The table below lists the ionisation energy and minimum direct gap of 6 sheets that contain nitrogen, all calculated with r2SCAN in VASP 6.6.1. All structures entering these calculations had previously been relaxed with PBE.

| crystal | ionisation energy (eV) | minimum direct gap (eV) |
|---|---|---|
| Sn2BrN | 5.545 | 0.94 |
| HfBrN | 6.460 | 2.53 |
| SnBrN | 6.575 | 1.80 |
| TiBrN | 6.639 | 0.91 |
| GeBrN | 6.746 | 1.87 |
| ZrBrN | 6.777 | 2.21 |

The ionisation energy and the minimum direct gap do not appear to be related in any consistent way for these crystals. The ionisation energy ranges from 5.545 eV for Sn2BrN to 6.777 eV for ZrBrN.